## Table of band gaps for crystals that contain silver

In the following table, 8 crystals that contain silver are compared by their band gaps, as calculated with PBE+rVV10L in VASP 6.6.1. The crystal structures were relaxed beforehand with r2SCAN. The mean atomic mass is not a calculated result but follows directly from the chemical formula.

\begin{tabular}{lrr}
\hline
crystal & band gap (eV) & mean atomic mass (u) \\
\hline
Ag5PS4 (Cmc2\_1) & 0.78 & 70 \\
Ag5SbS4 (Cmc2\_1) & 0.62 & 79 \\
NbAg (Pmma) & 0.00 & 100 \\
VAg3O4 (I-42m) & 0.45 & 55 \\
AgW (Pmma) & 0.00 & 146 \\
Ag2SnBr6 (Fm-3m) & 0.66 & 90 \\
AgMo (Pmma) & 0.00 & 102 \\
Ag10SbPS8 (Cm) & 0.72 & 74 \\
\hline
\end{tabular}

Separating the 3 crystals that contain sulfur from the rest gives mean band gap values of 0.71 eV and 0.22 eV respectively. Crystals with a larger band gap generally have a lower mean atomic mass. Against this tendency, the mean atomic mass of Ag2SnBr6 is higher than that of VAg3O4, 90 u as opposed to 55 u, even though Ag2SnBr6 has the larger band gap of the two (0.66 eV as opposed to 0.45 eV).